This section turns to 10 crystals that contain tungsten, whose maximum zone-centre phonon frequency without LO shift, density and minimum optical phonon frequency were computed with PET-OMat-S as implemented in UPET and are listed in the table that follows.

\begin{tabular}{lrrrr}
\hline
crystal & structure & max. phonon at Γ, no LO shift (cm⁻¹) & density (g/cm³) & min. optical phonon at Γ (cm⁻¹) \\
\hline
VW2N3 & P-6 & 675.94 & 12.19 & 126 \\
RbSrLaWO6 & F-43m & 824.92 & 6.06 & -142 \\
TiAlW & Fmm2 & 337.17 & 8.91 & 68 \\
Zr2WSiO8 & R3m & 1082.10 & 2.69 & -103 \\
Hf4W2SiGeO16 & P-4m2 & 942.09 & 8.05 & -90 \\
ZrWSi4 & Amm2 & 404.59 & 6.96 & 68 \\
Zr4V4ReW3 & C2/m & 316.19 & 10.31 & 89 \\
W3MoSi6Ge2 & C2/m & 406.62 & 9.45 & 99 \\
VWSi3Ge & P4mm & 382.32 & 7.90 & 140 \\
CoW3 & Fm-3m & 191.33 & 16.91 & 131 \\
\hline
\end{tabular}

- Looking across the table, the minimum optical phonon frequency is mostly higher where the density is higher, even if this does not hold for every pair of crystals.
- An exception can be seen in Zr4V4ReW3 compared with VWSi3Ge, since Zr4V4ReW3 has a higher density (10.31 g/cm³ as opposed to 7.90 g/cm³) but a lower minimum optical phonon frequency (89 cm⁻¹ as opposed to 140 cm⁻¹).
- Of all the crystals listed, VWSi3Ge shows the highest minimum optical phonon frequency (140 cm⁻¹), while the lowest minimum optical phonon frequency belongs to RbSrLaWO6 (−142 cm⁻¹).
- Taken as a group, the 3 crystals that contain oxygen show a mean minimum optical phonon frequency of −112 cm⁻¹, compared with 103 cm⁻¹ for the others.

Imaginary phonon frequencies appear in the table as negative numbers. Their occurrence signals that the structure in this particular form is not stable.